Listed below are the minimum direct gaps of 8 crystals that contain tin, as calculated with LDA in PySCF. Before these calculations, the crystal structures had been relaxed with rev-vdW-DF2. Of the listed quantities, only the mean atomic mass is not a calculated result, since the formula fixes it.

| crystal | structure | minimum direct gap (eV) | mean atomic mass (u) |
|---|---|---|---|
| BaSnCl4 | R-3m | 3.67 | 66.31 |
| MgSnO2 | P4mm | 1.98 | 43.75 |
| GeSnS2 | Pmn2_1 | 1.10 | 63.86 |
| HgSnS2 | R3m | 0.74 | 95.86 |
| Sn2AsBr | Pmn2_1 | 0.71 | 98.06 |
| Sn2SbS2I3 | Cmc2_1 | 0.57 | 100.50 |
| GeSnTeSe | Pmc2_1 | 0.56 | 99.48 |
| GeSnBi4Te8 | C2/m | 0.38 | 146.29 |

At the top end of the minimum direct gap range stands BaSnCl4 with 3.67 eV. The bottom end is GeSnBi4Te8 with 0.38 eV. As a tendency, minimum direct gap drops as mean atomic mass grows. Entries with a higher mean atomic mass generally show a smaller minimum direct gap. One exception is BaSnCl4: its mean atomic mass is higher than that of MgSnO2 (66.31 u against 43.75 u), yet its minimum direct gap is larger, at 3.67 eV against 1.98 eV.